### Sheets that contain aluminium compared by layer spacing and mean nearest-neighbour distance

The table lists 13 sheets that contain aluminium with their layer spacing and mean nearest-neighbour distance. We calculate all values with PET-OMat-S+D3(BJ) in UPET 0.3.1.

```
crystal	form	layer spacing (Å)	mean nearest-neighbour distance (Å)
AlInS3	2 layers	8.898	2.4028
AlInO3	parallel, O over O	8.009	1.9824
AlClO	3 layers	7.784	2.0128
AlAgCl4	2 layers	5.667	2.3847
AlTe	2 layers	7.598	2.6073
AlGaIn2Se6	2 layers	6.012	2.4964
AlOF	3 layers	5.839	1.8535
Li3AlGa2S6	2 layers	5.037	2.3240
AlGaIn2Te2Se2	2 layers	8.378	2.5843
ScAlCl6	2 layers	5.869	2.3573
AlCl3	2 layers	5.875	2.3296
Al2TeSe	parallel, Se over Al	8.280	2.5529
Al2Cu2Bi2S3Cl8	2 layers	11.580	2.2346
```

Li3AlGa2S6 shows the smallest layer spacing, 5.037 Å. Al2Cu2Bi2S3Cl8 shows the largest, 11.580 Å. We find no clear link between the layer spacing and the mean nearest-neighbour distance in these crystals. AlOF and ScAlCl6 have nearly the same layer spacing, 5.839 Å and 5.869 Å. Their mean nearest-neighbour distance differs clearly: 1.8535 Å against 2.3573 Å.